### Crystals of space group P-6m2, volume per atom, density of states near the Fermi level and density

This page lists the volume per atom, density of states near the Fermi level and density of 9 crystals of space group P-6m2. I calculated all values with optB88-vdW in CP2K.

```json
[
  {"crystal": "Sc2AlP3", "volume per atom (Å³)": 18.43, "DOS within 0.2 eV of the Fermi level (states/eV per atom)": 0.18, "density (g/cm³)": 3.150},
  {"crystal": "TaWAs2Cl2", "volume per atom (Å³)": 19.54, "DOS within 0.2 eV of the Fermi level (states/eV per atom)": 0.60, "density (g/cm³)": 8.292},
  {"crystal": "TaWSe2S2", "volume per atom (Å³)": 20.58, "DOS within 0.2 eV of the Fermi level (states/eV per atom)": 0.46, "density (g/cm³)": 7.891},
  {"crystal": "Sc2AlAs3", "volume per atom (Å³)": 20.62, "DOS within 0.2 eV of the Fermi level (states/eV per atom)": 0.19, "density (g/cm³)": 4.585},
  {"crystal": "ReSnSe4", "volume per atom (Å³)": 24.06, "DOS within 0.2 eV of the Fermi level (states/eV per atom)": 0.57, "density (g/cm³)": 7.140},
  {"crystal": "Sc2AlSb3", "volume per atom (Å³)": 25.85, "DOS within 0.2 eV of the Fermi level (states/eV per atom)": 0.31, "density (g/cm³)": 5.162},
  {"crystal": "NbWTe4", "volume per atom (Å³)": 28.00, "DOS within 0.2 eV of the Fermi level (states/eV per atom)": 0.55, "density (g/cm³)": 7.781},
  {"crystal": "Sc2AlBi3", "volume per atom (Å³)": 28.32, "DOS within 0.2 eV of the Fermi level (states/eV per atom)": 0.38, "density (g/cm³)": 7.269},
  {"crystal": "Cd4As2Se", "volume per atom (Å³)": 30.98, "DOS within 0.2 eV of the Fermi level (states/eV per atom)": 0.10, "density (g/cm³)": 5.196}
]
```

The highest density of states near the Fermi level in the table belongs to TaWAs2Cl2 (0.60 states/eV per atom), the lowest to Cd4As2Se (0.10 states/eV per atom). Where the density of states near the Fermi level is higher, the density is usually higher too. One case against the trend: for Sc2AlAs3 the density of states near the Fermi level is 0.19 states/eV per atom and the density is 4.585 g/cm³, for Cd4As2Se the density of states near the Fermi level is 0.10 states/eV per atom and the density is 5.196 g/cm³. The higher density of states near the Fermi level here comes with the lower density. In the series Sc2AlP3 0.18 states/eV per atom, Sc2AlAs3 0.19 states/eV per atom, Sc2AlSb3 0.31 states/eV per atom, Sc2AlBi3 0.38 states/eV per atom, only one element changes, moving down its group, and the density of states near the Fermi level goes up every time. Mean density of states near the Fermi level: 0.54 states/eV per atom for the 3 crystals that contain tungsten, 0.29 states/eV per atom for all others.